# Point defects in crystals that contain sulfur: defect formation energy, outward shift of the neighbours and maximum shift of a host atom

The table below lists the calculated defect formation energy, outward shift of the neighbours and maximum shift of a host atom of 9 point defects in crystals that contain sulfur. All values were obtained with SevenNet-0+D3(BJ) in SevenNet.

| crystal | crystal structure | defect | defect formation energy (eV) | mean outward shift of neighbours (Å) | max. shift of a host atom (Å) |
|---|---|---|---|---|---|
| Hf2PtS6 | P-3m1 | Hf-on-Pt antisite, cell of 36 atoms | -2.91 | 0.126 | 0.13 |
| Ga4Se3S | P3m1 | Se-on-S antisite, cell of 32 atoms | 0.23 | 0.037 | 0.04 |
| Ga2SeS | P3m1 | Se-on-S antisite (site 2 of 4), cell of 48 atoms | 0.25 | 0.043 | 0.05 |
| PtS2 | CdI2 type | Pt vacancy, cell of 26 atoms | 0.94 | 0.102 | 0.62 |
| TiS3 | – | S vacancy (4-fold site), sheet, cell of 31 atoms | 1.39 | 0.159 | 0.20 |
| Hg2SO4 | P2/c | Hg vacancy, cell of 27 atoms | 1.71 | -0.057 | 0.47 |
| Bi2SO2 | I4/mmm | S vacancy, cell of 24 atoms | 1.94 | -0.007 | 0.08 |
| Ga3InSe2S2 | P3m1 | S vacancy (next to 3 Ga), cell of 31 atoms | 2.50 | -0.083 | 0.09 |
| NaBiS2 | R-3m | Na vacancy, cell of 27 atoms | 2.60 | 0.045 | 0.05 |

No clear connection between the outward shift of the neighbours and the maximum shift of a host atom can be seen in these data. Averaged over the 3 crystals that contain selenium, the maximum shift of a host atom is 0.06 Å. For the remaining crystals the average is 0.26 Å. The maximum shift of a host atom ranges from 0.04 Å for the Se-on-S antisite in Ga4Se3S to 0.62 Å for the Pt vacancy in PtS2.

The defect energies are for neutral defects, with atoms exchanged with the pure elements.